Using VASP and PBE, we determined the formation energy, volume per atom and maximum atomic spin moment of 10 crystals that contain platinum. The table summarizes these results. Values of the mean atomic mass were taken from the formula of each crystal rather than from the calculations. The calculations did not show that all of the crystals can be prepared. Some of them exist only on paper.

```
crystal      structure  formation energy (eV/atom)  mean atomic mass (u)  volume per atom (Å³)  max. spin moment of an atom (μB)
NiPt5Sn5        P2_1/m                       −0.40                   148                  19.9                              0.00
Cr2PtP              C2                       −0.31                    83                  13.1                              1.92
V3Ga3PtRh2       P-62m                       −0.41                    85                  14.3                              0.00
Mn3Pt2Si         I-42d                       −0.29                    97                  15.2                              3.69
Sc2Cr9Pt2Ir       Cmcm                       −0.02                    81                  14.4                              0.00
Co4Ni2Cu5Pt       Pmm2                        0.07                    72                  11.9                              1.78
V3Pt5C2         P4/mbm                        0.17                   115                  13.6                              0.03
NiPt6B3             Cm                       −0.19                   126                  12.6                              0.00
Mn2Ni3Pt3     P6_3/mmc                       −0.21                   109                  13.4                              3.51
VPt3Si3B        P6_3/m                       −0.12                    91                  14.1                              1.30
```

The maximum atomic spin moment and the volume per atom did not follow each other in any evident way.